Calculations with CP2K 2026.2 at the PBEsol level supply the mean nearest-neighbour distance and density of the 10 crystals that contain cadmium assembled in the table.

| crystal | structure | mean nearest-neighbour distance (Å) | density (g/cm³) |
|---|---|---|---|
| Li2MgCd | F-43m | 2.9030 | 3.3 |
| MgAl4CdO8 | F-43m | 1.9537 | 4.3 |
| CdZnS2 | P3m1 | 2.3838 | 4.5 |
| NaCdCuTe2 | P-4m2 | 2.8223 | 5.4 |
| In2CdSnSb4 | Cm | 2.8328 | 5.5 |
| Cd5Te2Se2S | R3m | 2.6535 | 5.5 |
| Sr4CdHgGe2 | R-3m | 3.3673 | 5.6 |
| CdO | wurtzite | 2.2014 | 6.5 |
| CdCuSn2O6 | R3 | 2.0938 | 6.8 |
| CdAg | CsCl type | 2.8724 | 10.0 |

Knowing the mean nearest-neighbour distance of a crystal in this set says little about its density, since the two vary without any evident pattern. NaCdCuTe2 and CdAg have nearly the same mean nearest-neighbour distance, 2.8223 Å and 2.8724 Å, but clearly different densities, 5.4 g/cm³ and 10.0 g/cm³. At one end of the range of mean nearest-neighbour distances stands Sr4CdHgGe2 with 3.3673 Å, at the other MgAl4CdO8 with 1.9537 Å.